**Lattice parameter a and minimum direct gap across crystals of space group Fmm2 that contain sulfur**

Computed with PBEsol (unnamed code): lattice parameter a and minimum direct gap for 6 crystals of space group Fmm2 that contain sulfur.

| crystal | a (Å) | minimum direct gap (eV) |
|---|---|---|
| Zr2HfSnS2O6 | 7.25 | 1.986 |
| Cs2Pt3Se2S2 | 6.51 | 1.465 |
| MgCu2SiSe2S2 | 7.79 | 1.205 |
| CdCu2SiSe2S2 | 7.82 | 0.731 |
| TiZnCu2Se2S2 | 7.70 | 0.606 |
| MgAg2GeSe2S2 | 7.95 | 0.325 |

Crystals with a larger lattice parameter a mostly have a smaller minimum direct gap. Compare Zr2HfSnS2O6 and Cs2Pt3Se2S2: the lattice parameter a of Zr2HfSnS2O6 is larger (7.25 Å against 6.51 Å), while its minimum direct gap is larger (1.986 eV against 1.465 eV).

Mean lattice parameter a: 7.77 Å for the 3 crystals that contain copper, 7.24 Å for the others. MgAg2GeSe2S2 has the largest lattice parameter a (7.95 Å), Cs2Pt3Se2S2 the smallest (6.51 Å).